We calculated the density and mean nearest-neighbour distance of 10 crystals that contain silicon with PBEsol. The calculations used the unnamed code. The table gives the results. The column for mean atomic mass is derived from the formula rather than calculated.

```
crystal	density (g/cm³)	mean nearest-neighbour distance (Å)	mean atomic mass (u)
Si3GeC4 (P3m1)	3.97	1.8965	26
GeSiC2 (Cm)	4.67	1.9063	31
TiSi2 (Fddd)	4.18	2.5234	35
TaSi4C5 (P3m1)	5.30	1.9113	35
Sc2Si (P-62m)	3.34	2.7838	39
ZrNi2Si2 (I4/mmm)	6.56	2.3729	53
TiTaSi4 (F222)	6.72	2.5300	57
WSiC2 (R3m)	8.51	1.9260	59
Si5Ge6Pb (P3m1)	4.78	2.4263	65
SiSn3 (I-42d)	6.64	2.8211	96
```

The density is highest for WSiC2, at 8.51 g/cm³, and lowest for Sc2Si, at 3.34 g/cm³. In most cases, a higher mean atomic mass goes with a higher density. Sc2Si and GeSiC2 go against this trend. The mean atomic mass of Sc2Si is higher (39 u against 31 u). Yet its density is lower: 3.34 g/cm³ against 4.67 g/cm³. Although the atoms of Sc2Si are heavier on average, Sc2Si has the lower density. Its atoms occupy more space, 19.575 Å³ against 11.086 Å³ for GeSiC2. This fully explains the difference. Likewise, Si5Ge6Pb has a higher mean atomic mass than ZrNi2Si2 (65 u vs. 53 u) but a lower density (4.78 g/cm³ vs. 6.56 g/cm³). Si5Ge6Pb is less dense than ZrNi2Si2 despite its heavier atoms. The reason is the room they take up: the volume per atom is 22.660 Å³, against 13.410 Å³ for ZrNi2Si2. For the 3 crystals that contain germanium, the density averages 4.47 g/cm³. The remaining crystals average 5.89 g/cm³.